### Density of states near the Fermi level, work function and mean nearest-neighbour distance of films that contain hafnium

Density of states near the Fermi level, work function and mean nearest-neighbour distance, calculated with r2SCAN in the unnamed plane-wave code, for 16 films that contain hafnium. Values are below.

| crystal | crystal structure | film | DOS within 0.2 eV of the Fermi level (states/eV per atom) | work function (eV) | mean nearest-neighbour distance (Å) |
|---|---|---|---|---|---|
| HfCd(110) | – | 9 Å, Cd at the surface | 0.8 | 3.8 | 2.994 |
| BaHfAs2(11-20) | R-3m | 6.0 Å | 0.5 | 3.4 | 2.788 |
| Th3HfNi4(100) | – | 14 Å, Hf at the surface | 0.9 | 3.2 | 2.689 |
| Hf4MnCuPt2(110) | – | 9 Å, Mn at the surface | 0.7 | 3.9 | 2.641 |
| HfTiSi2(010) | – | 8 Å, Hf at the surface | 0.6 | 3.5 | 2.639 |
| HfGe2(100) | – | 8 Å, Ge at the surface | 0.6 | 4.6 | 2.620 |
| ZrHfSi2(100) | – | 11 Å, Zr at the surface | 0.5 | 3.6 | 2.609 |
| ScZr3Hf4Si8(001) | – | 12 Å, Sc at the surface | 0.5 | 3.0 | 2.545 |
| HfCr2(10-10) | P6_3/mmc | 13.0 Å | 0.9 | 3.7 | 2.533 |
| HfTiSi4(110) | F222 | 8.5 Å | 0.5 | 4.1 | 2.514 |
| HfCo4Ge6(001) | I-42m | 12.8 Å | 0.4 | 5.1 | 2.340 |
| Hf6Al2CN(110) | C2/m | 12.7 Å | 0.7 | 3.4 | 2.330 |
| HfC(110) | rock salt | 4.9 Å | 0.4 | 3.7 | 2.261 |
| Hf2Ta3C5(010) | Immm | 9.0 Å | 0.2 | 3.5 | 2.174 |
| ZrHfNbN3(010) | Imm2 | 6.8 Å | 0.3 | 2.2 | 2.173 |
| HfNb2VC4(11-20) | R3m | 6.3 Å | 0.4 | 3.8 | 2.056 |

Crystals with a higher density of states near the Fermi level mostly have a larger mean nearest-neighbour distance too. Not without exceptions. HfCr2(10-10) is an exception with respect to BaHfAs2(11-20). Its density of states near the Fermi level is higher (0.9 states/eV per atom against 0.5 states/eV per atom), but its mean nearest-neighbour distance is smaller (2.533 Å against 2.788 Å). A further exception is Hf6Al2CN(110) versus ZrHfSi2(100). Hf6Al2CN(110) has density of states near the Fermi level 0.7 states/eV per atom and mean nearest-neighbour distance 2.330 Å. ZrHfSi2(100) has density of states near the Fermi level 0.5 states/eV per atom and mean nearest-neighbour distance 2.609 Å. The higher density of states near the Fermi level goes with the smaller mean nearest-neighbour distance here too. The mean nearest-neighbour distance of HfCd(110) is the largest here, 2.994 Å. That of HfNb2VC4(11-20) is the smallest, 2.056 Å.